The table below lists the effective hole masses of 6 crystals that contain arsenic, calculated with SCAN+rVV10 in VASP. The atomic positions and cell parameters were fixed at the result of a preceding relaxation with r2SCAN. The mean atomic mass listed in the table is not a result of the calculations but follows directly from the chemical formula.

```
crystal,hole mass (mₑ),mean atomic mass (u)
AlIn4As2P3 (R3m),0.1,72.9
Zn3Ga3Sb2AsS3 (Cm),0.1,68.3
Zn3Ga3SbAs2S3 (Cm),0.2,64.4
AlGa4As2P3 (R3m),0.2,54.9
CuSiAsS (R3m),0.4,49.7
TiRhAs (half-Heusler),0.5,75.2
```

In this table, the mean atomic mass shows no clear dependence on the effective hole mass.